The elastic constant C33 and shear modulus listed here for 9 crystals of space group P3m1 are calculated values (r2SCAN+D3(BJ), VASP).

```
crystal	C33 (GPa)	shear modulus (GPa)
SnSeS	28.4	21
AlSnPS	29.8	21
AlSiPS	31.1	24
Al4TeSe2S	31.6	19
GeSeS	32.4	25
HfSnS4	33.3	24
ZrHfS4	36.3	24
InAlSb2	106.8	27
GaInAs2	136.4	35
```

The elastic constant C33 ranges from 28.4 GPa for SnSeS to 136.4 GPa for GaInAs2. A higher elastic constant C33 generally goes with a higher shear modulus here, though not in every case. The tendency fails for ZrHfS4 compared with GeSeS. Its elastic constant C33 is higher (36.3 GPa against 32.4 GPa), but its shear modulus is lower (24 GPa against 25 GPa). These results say nothing about whether every crystal listed can be made. Some have only been proposed on paper.